## Table of defect formation energy and maximum shift of a host atom for oxygen interstitials

Calculations with MACE-MPA-0 in MACE gave the defect formation energy and maximum shift of a host atom of 8 oxygen interstitials. These values are collected in the table.

| crystal | crystal structure | defect | defect formation energy (eV) | max. shift of a host atom (Å) |
|---|---|---|---|---|
| YInN2 | R-3m | O interstitial, cell of 29 atoms | -0.2 | 0.6 |
| Sc5AlInN7 | Cm | O interstitial, cell of 29 atoms | 0.4 | 0.6 |
| Si | P6_3/mmc | O interstitial, cell of 37 atoms | -2.6 | 0.4 |
| SrTiO3 | cubic perovskite | O interstitial, cell of 41 atoms | 3.6 | 0.3 |
| Hf4C3N | Pm-3m | O interstitial, cell of 33 atoms | 0.5 | 0.3 |
| TaNbC2 | R-3m | O interstitial, cell of 29 atoms | 2.3 | 0.3 |
| HfC | I4/mmm | O interstitial, −0.8% biaxial strain in the (001) plane, cell of 33 atoms | 0.5 | 0.3 |
| AuPd | R-3m | O interstitial, cell of 33 atoms | 0.9 | 0.3 |

Where the maximum shift of a host atom is larger, the defect formation energy is mostly lower. The O interstitial in Sc5AlInN7 is an exception. Its maximum shift of a host atom is larger than that of the O interstitial in Si, 0.6 Å against 0.4 Å. Yet its defect formation energy is higher, 0.4 eV against -2.6 eV. In defect formation energy, the O interstitial in SrTiO3 leads the table with 3.6 eV. The O interstitial in Si comes last with -2.6 eV.

Each defect is neutral. Its energy assumes that atoms go to or come from the pure elements.